### Work function and density of states near the Fermi level of films that contain tin

For 11 films that contain tin, we calculate the work function and density of states near the Fermi level with r2SCAN, running the calculations in GPAW 26.7.0, and collect the results in the table below. A prior relaxation with PBEsol fixes the crystal structures used here.

| crystal | crystal structure | film | work function (eV) | DOS within 0.2 eV of the Fermi level (states/eV per atom) |
|---|---|---|---|---|
| TiSiSn(001) | – | 7 Å, Sn at the surface | 4.14 | 0.5 |
| CoSn(10-10) | P6/mmm | 7.5 Å | 4.26 | 0.8 |
| PdSn4(001) | Ccce | 9.6 Å | 4.52 | 0.4 |
| VReSi2Sn2(100) | – | 8 Å, Sn at the surface | 4.85 | 0.6 |
| LiGaSnAs2(11-20) | – | 8 Å, Ga at the surface | 4.60 | 0.2 |
| Sn2Pb3(0001) | – | 15 Å, Sn at the surface | 4.03 | 0.6 |
| Cu3Sn(0001) | – | 8 Å, Sn at the surface | 4.53 | 0.3 |
| Ti2HgSn(110) | Pmmm | 9.7 Å | 4.27 | 0.9 |
| AlCu2Sn(10-10) | – | 7 Å, Al at the surface | 4.27 | 0.4 |
| Ti2Ni2GeSn(110) | – | 8 Å, Sn at the surface | 4.62 | 0.5 |
| BaGa4Sn(11-20) | P3m1 | 9.5 Å | 3.35 | 0.4 |

The density of states near the Fermi level and the work function show no clear relation in this table. VReSi2Sn2(100) has the largest work function in the table, 4.85 eV, while BaGa4Sn(11-20) has the smallest, 3.35 eV.